The table lists minimum optical phonon frequency and minimum direct gap for 12 crystals that contain barium. All values were calculated with r2SCAN+D3(BJ) in the unnamed code.

```
crystal      structure  min. optical phonon at Γ (cm⁻¹)  minimum direct gap (eV)
Ba2SiGeN4          I-4                            111.0                      3.0
Ba2GeO4         I4/mmm                            106.2                      3.7
BaBiAsO6          P312                             93.6                      2.3
Ba2SnO4         I4/mmm                             93.0                      3.9
Ba2LaNbO6         C2/m                             65.4                      3.7
BaCu2O2       I4_1/amd                             48.5                      1.6
BaNaAgSnSe4         C2                             30.7                      1.6
Ba2YSbO6         Fm-3m                             20.8                      4.9
BaSrTi2O6         P4mm                            -82.5                      2.7
Ba2LaSbO6        Fm-3m                           -113.1                      5.0
BaTiO3            P4mm                           -121.2                      2.7
Ba2SiO4         I4/mmm                           -240.9                      3.6
```

The minimum optical phonon frequency ranges from -240.9 cm⁻¹ for Ba2SiO4 to 111.0 cm⁻¹ for Ba2SiGeN4. In this table the minimum optical phonon frequency and the minimum direct gap show no clear relation.

Compare BaBiAsO6 and Ba2SnO4. Their minimum optical phonon frequency is almost equal: 93.6 cm⁻¹ and 93.0 cm⁻¹. Their minimum direct gap is not: 2.3 eV and 3.9 eV. In the series Ba2SiO4 -240.9 cm⁻¹, Ba2GeO4 106.2 cm⁻¹, Ba2SnO4 93.0 cm⁻¹, one element moves down a group. The minimum optical phonon frequency follows no steady direction.

In this table, a phonon frequency below zero is an imaginary frequency. The structure in this form is then not stable. Some crystals in this set exist only on paper. Calculations of this kind cannot tell which ones can be made.